Electron affinity, ionisation energy and minimum direct gap in single layers, calculated values

The table lists electron affinity, ionisation energy and minimum direct gap for 12 single layers. All values were calculated with r2SCAN in VASP 6.6.1. The calculations use structures relaxed beforehand with rev-vdW-DF2.

```
crystal,electron affinity (eV),ionisation energy (eV),minimum direct gap (eV)
BN,0.80,6.050,5.397
SnO,2.81,5.687,3.225
Ge2SeS,3.19,4.803,1.640
SnSe,3.28,4.439,1.174
B3P2N,3.35,4.532,1.187
LiH2NO3,3.63,6.538,2.969
CdSnP2S6,3.70,5.857,2.429
WS2,3.87,5.888,2.015
PbBr2,4.06,7.341,3.633
BAs,4.12,5.122,1.000
BP,4.16,5.272,1.112
PtSnP2Se6,4.48,5.594,1.121
```

PbBr2 has the highest ionisation energy in the table, 7.341 eV. SnSe has the lowest ionisation energy, 4.439 eV. There is a tendency here. Crystals with a larger minimum direct gap usually have a higher ionisation energy. Compare Ge2SeS with PtSnP2Se6. Ge2SeS has the larger minimum direct gap (1.640 eV against 1.121 eV), but its ionisation energy is lower (4.803 eV against 5.594 eV). The mean ionisation energy is 4.945 eV over the 3 crystals that contain selenium. Over the others it is 5.810 eV.